Each row of the table is one of 12 crystals that contain calcium, and the columns give the band gap, formation energy and mean nearest-neighbour distance. These numbers were not measured but calculated, with r2SCAN in VASP.

```
crystal	band gap (eV)	formation energy (eV/atom)	mean nearest-neighbour distance (Å)
CaPb2 (P6_3/mmc)	0.000	-0.40	3.315
Ca2TeSe (R-3m)	1.960	-2.10	3.051
Ca2Ge (antifluorite)	0.816	-0.71	3.110
Ca4AlBi (P4mm)	0.000	-0.48	3.221
SrCaTi2O6 (P4/mmm)	2.296	-3.46	2.096
Ca2InAgSe4 (I-42m)	1.690	-1.25	2.676
Ca2NbAlO6 (Fm-3m)	3.475	-3.29	2.050
CaMg2SbN (P4/mmm)	0.465	-0.92	2.420
Sr2Ca2As2O (Cmm2)	1.589	-1.89	2.651
Ca2MgSe3 (Immm)	2.759	-2.00	2.840
Ca3Te2Se (P-6m2)	2.027	-1.95	3.114
Ca2IrSnO6 (P4/mmm)	0.000	-1.99	2.141
```

Comparing any two crystals in the table, the one with the larger band gap will usually have the lower formation energy. This is a general pattern rather than a rule without exceptions. Ca2Ge does not follow this pattern. Its band gap of 0.816 eV is larger than the 0.000 eV of Ca2IrSnO6, yet its formation energy, −0.71 eV/atom, is higher than that of Ca2IrSnO6 (−1.99 eV/atom).